Calculated Poisson's ratio, bulk modulus and volume per atom of crystals that contain scandium

The table below gives the Poisson's ratio, bulk modulus and volume per atom of 9 crystals that contain scandium, all calculated with PBEsol in VASP 6.6.1.

| crystal | structure | Poisson's ratio | bulk modulus (GPa) | volume per atom (Å³) |
|---|---|---|---|---|
| Sc2InCuO4 | P-6m2 | 0.328 | 133.57 | 13.435 |
| ScV2BrN2 | P-6m2 | 0.312 | 163.61 | 12.655 |
| LuScAlInO6 | R3 | 0.311 | 175.85 | 11.467 |
| Sc2TaNbO8 | P2 | 0.327 | 179.13 | 11.567 |
| YSc2GaN4 | Cmmm | 0.258 | 195.00 | 11.566 |
| Y2Sc5GaN8 | P4/mmm | 0.217 | 196.08 | 11.862 |
| Sc4AlN5 | Immm | 0.203 | 218.14 | 10.675 |
| ScOs2 | P6_3/mmc | 0.378 | 258.64 | 16.280 |
| ScC2 | P6/mmm | 0.233 | 259.68 | 8.209 |

There is a general tendency for the volume per atom to be larger where the Poisson's ratio is higher. Take LuScAlInO6 and Y2Sc5GaN8, which do not fit: the Poisson's ratio of LuScAlInO6 is higher (0.311, against 0.217 for Y2Sc5GaN8), whilst its volume per atom is smaller (11.467 Å³, against 11.862 Å³). If you take the 4 crystals that contain nitrogen, their mean Poisson's ratio comes to 0.247, against 0.315 for the remainder.